Below are 10 crystals of space group P3m1 that contain phosphorus with their elastic constant C44 and lattice parameter a. I computed every value in GPAW at the r2SCAN level.

| crystal | C44 (GPa) | a (Å) |
|---|---|---|
| AlInAsP | 31 | 4.08 |
| Al3In3As5P | 32 | 4.14 |
| AlGa2SbP2 | 39 | 4.02 |
| AlGaInP3 | 39 | 3.97 |
| Al3Ga3As5P | 42 | 3.99 |
| Ga3InAsP3 | 38 | 3.97 |
| Al3SbP2 | 38 | 4.03 |
| In3SbP2 | 25 | 4.32 |
| Ga3As2P | 44 | 3.97 |
| Ga3SbP2 | 40 | 4.01 |

- In the series Al3SbP2 4.03 Å, Ga3SbP2 4.01 Å, In3SbP2 4.32 Å, only one element changes, moving down a group of the periodic table, but the lattice parameter a neither rises nor falls all the way.
- As a rule, the lattice parameter a is smaller where the elastic constant C44 is higher, though not in every case.
- Compare Ga3SbP2 with Ga3InAsP3. With 40 GPa against 38 GPa, Ga3SbP2 has a higher elastic constant C44, yet its lattice parameter a of 4.01 Å is larger than the 3.97 Å of Ga3InAsP3.
- I see the same kind of exception for Al3Ga3As5P and AlGaInP3. With 42 GPa, Al3Ga3As5P has a higher elastic constant C44 than AlGaInP3 with 39 GPa, but its lattice parameter a of 3.99 Å is larger than the 3.97 Å of AlGaInP3.
- I split the table into the 6 crystals that contain gallium and the others. The mean lattice parameter a is 3.99 Å for the first group and 4.14 Å for the second.

Some of the crystals in this data set exist only on paper, and calculations like these do not show which of them can be made.